Crystals of space group R-3m compared by mean nearest-neighbour distance and density

Below are the mean nearest-neighbour distance and density of 11 crystals of space group R-3m. The values are results of PET-OMat-S calculations carried out with UPET. The mean atomic mass is not a result of the calculations. It follows directly from the chemical formula.

| crystal | mean atomic mass (u) | mean nearest-neighbour distance (Å) | density (g/cm³) |
|---|---|---|---|
| GaAgO2 | 52.4 | 2.049 | 7.0 |
| VSnN2 | 49.4 | 2.201 | 6.7 |
| CoAg2O2 | 61.3 | 2.203 | 8.5 |
| Al2Ni3P | 43.5 | 2.367 | 6.0 |
| Y3N2 | 58.9 | 2.400 | 5.3 |
| CoCu | 61.2 | 2.492 | 9.0 |
| Ni2Cu2Ir | 87.3 | 2.530 | 11.9 |
| In2FeCu4Mo | 79.5 | 2.636 | 8.9 |
| GdIr3 | 183.5 | 2.749 | 16.9 |
| Lu2Al3Fe | 81.1 | 2.798 | 7.4 |
| AuBiSe2 | 141.0 | 2.880 | 9.5 |

The mean nearest-neighbour distance is largest for AuBiSe2 (2.880 Å) and smallest for GaAgO2 (2.049 Å). There is a tendency for the mean atomic mass to be higher in crystals whose mean nearest-neighbour distance is larger. This does not hold for Al2Ni3P and GaAgO2: Al2Ni3P has the larger mean nearest-neighbour distance of the two, 2.367 Å compared with 2.049 Å, while its mean atomic mass of 43.5 u is lower than the 52.4 u of GaAgO2.